## Crystals of space group P3m1, calculated volume per atom and density

The following volume per atom and density values were obtained from MACE 0.3.16 calculations with MACE-MPA-0. The set comprised 7 crystals of space group P3m1. The mean atomic mass was not a result of the calculations. It followed from the chemical formula.

| crystal | mean atomic mass (u) | volume per atom (Å³) | density (g/cm³) |
|---|---|---|---|
| AlGaCO | 31.18 | 12.405 | 4.17 |
| SrTiO3 | 36.70 | 12.916 | 4.72 |
| CoNiAg | 75.17 | 13.446 | 9.28 |
| La2Y2Sc2O9 | 45.97 | 13.935 | 5.48 |
| InCoAgPd3 | 100.15 | 16.142 | 10.30 |
| AlAg | 67.43 | 16.885 | 6.63 |
| MnZnSeS | 57.84 | 23.119 | 4.15 |

A higher density mostly went together with a higher mean atomic mass. Against the tendency, SrTiO3 shows a higher density than MnZnSeS (4.72 g/cm³ vs. 4.15 g/cm³), while its mean atomic mass is lower (36.70 u vs. 57.84 u). The lower density of MnZnSeS compared with SrTiO3 came from its volume per atom of 23.119 Å³, against 12.916 Å³. Density equals mean atomic mass divided by volume per atom, so the larger volume outweighed the heavier atoms of MnZnSeS.